Results for films with (001) faces that contain oxygen: ionisation energy and minimum direct gap

Here we summarize HSE06@PBE calculations in GPAW of the ionisation energy and minimum direct gap for 6 films with (001) faces that contain oxygen. Before these calculations, all structures had been relaxed with LDA.

```json
[
  {"crystal": "SiO2(001)", "crystal structure": "P4_12_12", "film": "8.6 Å", "ionisation energy (eV)": 9.265, "minimum direct gap (eV)": 5.696},
  {"crystal": "HfO2(001)", "crystal structure": "rutile", "film": "6.4 Å", "ionisation energy (eV)": 7.679, "minimum direct gap (eV)": 5.892},
  {"crystal": "Ta2O5(001)", "crystal structure": "C2/m", "film": "13.8 Å", "ionisation energy (eV)": 7.613, "minimum direct gap (eV)": 4.242},
  {"crystal": "ZrHfO4(001)", "crystal structure": "P2_1/c", "film": "8.0 Å", "ionisation energy (eV)": 7.534, "minimum direct gap (eV)": 5.170},
  {"crystal": "BaCO3(001)", "crystal structure": "Pnma", "film": "4.4 Å", "ionisation energy (eV)": 5.873, "minimum direct gap (eV)": 5.096},
  {"crystal": "Ba2SnO4(001)", "crystal structure": "I4/mmm", "film": "13.2 Å", "ionisation energy (eV)": 4.996, "minimum direct gap (eV)": 4.149}
]
```

The ionisation energy and the minimum direct gap tend to move in the same direction here, so crystals with a higher ionisation energy generally have a larger minimum direct gap. The trend does not hold for SiO2(001) and HfO2(001). With 9.265 eV against 7.679 eV, SiO2(001) has the higher ionisation energy, and still its minimum direct gap, at 5.696 eV, is smaller than that of HfO2(001), at 5.892 eV. The ionisation energy of Ta2O5(001) (7.613 eV) is close to that of ZrHfO4(001) (7.534 eV), yet their minimum direct gap differs clearly, at 4.242 eV and 5.170 eV.